### Sheets that contain oxygen: electron affinity, effective electron mass and ionisation energy

This entry recorded the electron affinity, effective electron mass and ionisation energy of 10 sheets that contain oxygen. All values were calculated at the r2SCAN+D3(BJ) level with GPAW 26.7.0.

```
crystal            form  electron affinity (eV)  electron mass (mₑ)  ionisation energy (eV)
CdH2O2         3 layers                   2.045                 0.3                    4.52
ScHO2          2 layers                   0.665                 1.0                    5.62
Ge3Sb2O9   single layer                   1.933                 5.2                    6.68
SbPO4      single layer                   1.933                 2.2                    6.98
PtO2           2 layers                   5.358                 1.1                    7.22
Bi2BrClO2      2 layers                   4.703                 0.3                    7.48
BiClO      single layer                   4.511                 0.3                    7.69
Ge2CO2         2 layers                   5.664                 0.3                    7.80
SnO2           3 layers                   5.730                 0.3                    8.63
ZrMo2O8    single layer                   5.520                 0.7                    9.19
```

A larger electron affinity mostly went together with a higher ionisation energy. Not every crystal followed this tendency. PtO2, with an electron affinity of 5.358 eV, had a larger electron affinity than BiClO (4.511 eV), yet its ionisation energy of 7.22 eV was lower than the 7.69 eV of BiClO. Of the crystals listed, SnO2 had the largest electron affinity, 5.730 eV, and ScHO2 had the smallest electron affinity, 0.665 eV.